### Table of mean nearest-neighbour distance, density and band gap for crystals of space group Pmm2

The table below lists the mean nearest-neighbour distance, density and band gap of 8 crystals of space group Pmm2, which we calculate with HSE06 in the unnamed plane-wave code. The mean atomic mass needs no calculation, since the formula fixes it.

| crystal | mean atomic mass (u) | mean nearest-neighbour distance (Å) | density (g/cm³) | band gap (eV) |
|---|---|---|---|---|
| BaPbNCl | 98 | 2.605 | 6.0 | 0.0 |
| ZnBeTeSe | 70 | 2.384 | 5.1 | 2.3 |
| BaTi2PbO6 | 54 | 2.008 | 7.0 | 3.3 |
| Zr4Ti3SnO16 | 37 | 2.018 | 5.2 | 3.5 |
| Zr4TiSn3O16 | 43 | 2.049 | 5.8 | 3.6 |
| BaSrTi2O6 | 42 | 2.045 | 5.6 | 3.7 |
| BaCaTi2O6 | 37 | 2.011 | 5.0 | 3.8 |
| ZrSnPb2O6 | 72 | 2.098 | 8.5 | 3.9 |

Crystals with a higher mean atomic mass mostly have a larger mean nearest-neighbour distance as well. The tendency does not hold for BaTi2PbO6 and Zr4Ti3SnO16. With 54 u against 37 u, BaTi2PbO6 has the higher mean atomic mass, yet its mean nearest-neighbour distance (2.008 Å) is smaller than that of Zr4Ti3SnO16 (2.018 Å).